The following table holds results for 12 films that contain gallium, namely their electron affinity, ionisation energy and minimum direct gap. These were computed with LDA in SIESTA 5.4.2. The crystal structures used here were relaxed beforehand with PBEsol.

| crystal | crystal structure | film | electron affinity (eV) | ionisation energy (eV) | minimum direct gap (eV) |
|---|---|---|---|---|---|
| GaInO3(100) | C2/m | 12.7 Å | 5.29 | 7.0 | 1.731 |
| Ga2SeS(100) | Pmn2_1 | 5.6 Å | 5.24 | 5.5 | 0.322 |
| GaCuS2(11-20) | P3m1 | 5.6 Å | 4.64 | 5.6 | 0.972 |
| GaInSbN(11-20) | P3m1 | 7.8 Å | 4.44 | 4.6 | 0.359 |
| Ga2Se3(010) | Cc | 11.7 Å | 4.26 | 5.5 | 1.294 |
| Ga4InAs5(100) | I-4 | 9.1 Å | 4.24 | 5.1 | 0.913 |
| AlGa2N3(11-20) | P3m1 | 9.5 Å | 3.99 | 6.0 | 2.000 |
| Ga3In2Sb5(11-20) | R3m | 4.4 Å | 3.86 | 4.9 | 1.357 |
| LiGaS2(100) | Pmn2_1 | 9.5 Å | 3.80 | 6.2 | 2.503 |
| Ga3AsN2(100) | Imm2 | 3.4 Å | 3.30 | 5.8 | 2.696 |
| Al5GaN6(10-10) | P31m | 9.4 Å | 3.20 | 6.1 | 2.915 |
| ScGaN2(11-20) | R3m | 6.6 Å | 2.64 | 4.4 | 1.903 |

The minimum direct gap mostly runs against the electron affinity, so that a larger electron affinity tends to come with a smaller minimum direct gap. This does not hold for GaInO3(100) and Ga4InAs5(100). Although GaInO3(100) has the larger electron affinity of the two (5.29 eV against 4.24 eV), its minimum direct gap is larger, at 1.731 eV against 0.913 eV.